Using PBEsol in VASP, density of states near the Fermi level, volume per atom and formation energy were calculated for 7 crystals that contain lanthanum, and the table gives the results.

\begin{tabular}{lrrr}
\hline
crystal & DOS within 0.2 eV of the Fermi level (states/eV per atom) & volume per atom (Å³) & formation energy (eV/atom) \\
\hline
La2Y2Si3 (P-6m2) & 0.98 & 30.44 & -0.3576 \\
RbLaAs (Imm2) & 0.73 & 32.11 & -0.4406 \\
LaInRh2Sn (I4mm) & 0.56 & 21.62 & -0.5752 \\
LaIr3Pb2 (P6/mmm) & 0.54 & 20.83 & 0.0318 \\
La2HfMnO6 (P4/mmm) & 0.39 & 12.58 & -3.0238 \\
La2VMoN4 (P-6m2) & 0.37 & 12.08 & -1.0113 \\
LaYP2 (P4/mmm) & 0.11 & 24.41 & -1.5727 \\
\hline
\end{tabular}

As a rule, a higher density of states near the Fermi level goes with a higher formation energy in this table. Compare RbLaAs with LaIr3Pb2: RbLaAs has the higher density of states near the Fermi level, 0.73 states/eV per atom against 0.54 states/eV per atom, and still its formation energy (-0.4406 eV/atom) is lower than that of LaIr3Pb2 (0.0318 eV/atom).